For 14 crystals of space group Pmmm that contain oxygen, the table gives the lattice parameter c, minimum direct gap and lattice parameter b as calculated in the unnamed plane-wave code at the PBE level.

```json
[
  {"crystal": "SrCaHfSnO6", "c (Å)": 5.80, "minimum direct gap (eV)": 3.43, "b (Å)": 5.79},
  {"crystal": "SrHfSnPbO6", "c (Å)": 5.84, "minimum direct gap (eV)": 3.32, "b (Å)": 5.83},
  {"crystal": "BaSrHfSnO6", "c (Å)": 5.88, "minimum direct gap (eV)": 3.29, "b (Å)": 5.86},
  {"crystal": "BaSrZrHfO6", "c (Å)": 5.93, "minimum direct gap (eV)": 3.49, "b (Å)": 5.92},
  {"crystal": "SiGeO4", "c (Å)": 6.19, "minimum direct gap (eV)": 2.62, "b (Å)": 6.17},
  {"crystal": "SiGe2SnO8", "c (Å)": 6.42, "minimum direct gap (eV)": 1.27, "b (Å)": 6.41},
  {"crystal": "HfSiGe2O8", "c (Å)": 6.47, "minimum direct gap (eV)": 1.37, "b (Å)": 6.47},
  {"crystal": "ZrSiGe2O8", "c (Å)": 6.49, "minimum direct gap (eV)": 1.19, "b (Å)": 6.49},
  {"crystal": "ZrHfSi2O8", "c (Å)": 6.65, "minimum direct gap (eV)": 1.81, "b (Å)": 6.51},
  {"crystal": "SiSn3O8", "c (Å)": 6.70, "minimum direct gap (eV)": 0.84, "b (Å)": 6.58},
  {"crystal": "GeSnO4", "c (Å)": 6.64, "minimum direct gap (eV)": 0.45, "b (Å)": 6.59},
  {"crystal": "ZrHfGe2O8", "c (Å)": 6.72, "minimum direct gap (eV)": 0.95, "b (Å)": 6.67},
  {"crystal": "ZrHfTi2O8", "c (Å)": 6.77, "minimum direct gap (eV)": 1.91, "b (Å)": 6.73},
  {"crystal": "ZrHfSn2O8", "c (Å)": 6.90, "minimum direct gap (eV)": 1.78, "b (Å)": 6.88}
]
```

Crystals with a larger lattice parameter b mostly have a smaller minimum direct gap. The tendency does not hold for ZrHfTi2O8 and ZrSiGe2O8. Although ZrHfTi2O8 has a larger lattice parameter b (6.73 Å against 6.49 Å), its minimum direct gap of 1.91 eV is larger than the 1.19 eV of ZrSiGe2O8. BaSrZrHfO6 has the largest minimum direct gap in the table, 3.49 eV, and GeSnO4 has the smallest minimum direct gap, 0.45 eV. The mean minimum direct gap is 3.38 eV among the 4 crystals that contain strontium and 1.42 eV among the rest.

Calculations of this kind do not show whether all of these crystals can be made. Some of them exist only on paper.